# Computed change in volume per atom and distance to the site's neighbours for point defects in crystals that contain silver

We calculated the change in volume per atom and distance to the site's neighbours of 12 point defects in crystals that contain silver with EAM, using LAMMPS. The results are given in the table.

```
crystal	crystal structure	defect	change in volume (%)	mean distance to neighbours (Å)
Al4Ag	P-6m2	25% Pb	5.6	3.3925
Al5Cu2Ag5	P3m1	6.67% Pb	3.6	3.1604
Cu3Ag	P4/mmm	8.33% Au, −2% biaxial strain in the (001) plane	2.1	2.6993
Co2CuAg	P-6m2	6.25% Au	1.2	2.6311
AgAu2Pd	P2/m	6.25% Mg	0.7	2.9035
CoCu2Ag	P3m1	25% Fe	0.4	2.6522
Al6CuAg	Pmmm	Pd-doped, cell of 32 atoms	0.3	2.8270
Al3Cu4Ag3	P3m1	25% Pt	0.1	2.7412
Ag3Pt	Cu3Au type	Cu-doped, cell of 32 atoms	0.0	2.8147
Al4Ag3	I4/mmm	Cu-doped, cell of 35 atoms	-0.8	2.8423
NiAg	R-3m	Pt-doped, cell of 32 atoms	-0.9	2.6898
Ag	fcc	12.5% Fe	-3.4	2.8585
```

In this set, the distance to the site's neighbours does not follow the change in volume per atom in any clear way. The mean distance to the site's neighbours is 2.9927 Å over the 5 crystals that contain aluminium and 2.7499 Å over the remaining ones.